**Table of band gap and density: crystals of space group Cmcm that contain antimony**

The table collects calculated band gap and density for 6 crystals of space group Cmcm that contain antimony. The method was r2SCAN, and the program VASP 6.6.1.

| crystal | band gap (eV) | density (g/cm³) |
|---|---|---|
| K2CuSb | 1.336 | 3.37 |
| Li2AgSb | 0.492 | 4.88 |
| Al3SbAs2 | 0.000 | 4.91 |
| BiSbSe4 | 0.504 | 5.12 |
| CaSb2 | 0.000 | 5.45 |
| InSb | 0.000 | 6.83 |

There is a tendency for density and band gap to run in opposite directions: a higher density generally comes with a smaller band gap. An exception is BiSbSe4: its density is higher than that of Li2AgSb (5.12 g/cm³ against 4.88 g/cm³), yet its band gap is larger (0.504 eV against 0.492 eV). No crystal in the table exceeds InSb in density, which reaches 6.83 g/cm³ there, and none falls below K2CuSb, at 3.37 g/cm³.